The calculations cover 7 crystals of space group P2_12_12_1. They were run with PBEsol in VASP. The table collects the resulting minimum direct gap and effective electron mass.

```
crystal    minimum direct gap (eV)  electron mass (mₑ)
NaAs                           0.6                 0.3
NaZnSiHO4                      3.5                 0.4
LuAgSe2                        1.0                 0.6
NbSe2F                         0.5                 0.6
PbF2                           4.3                 0.7
ScAgSe2                        0.6                 0.9
YAgSe2                         1.0                 1.1
```

The largest minimum direct gap in the table is that of PbF2. The smallest is that of NbSe2F. For these crystals, the minimum direct gap and the effective electron mass appear unrelated. The 4 crystals that contain selenium have a mean minimum direct gap of 0.8 eV. The others have a mean of 2.8 eV.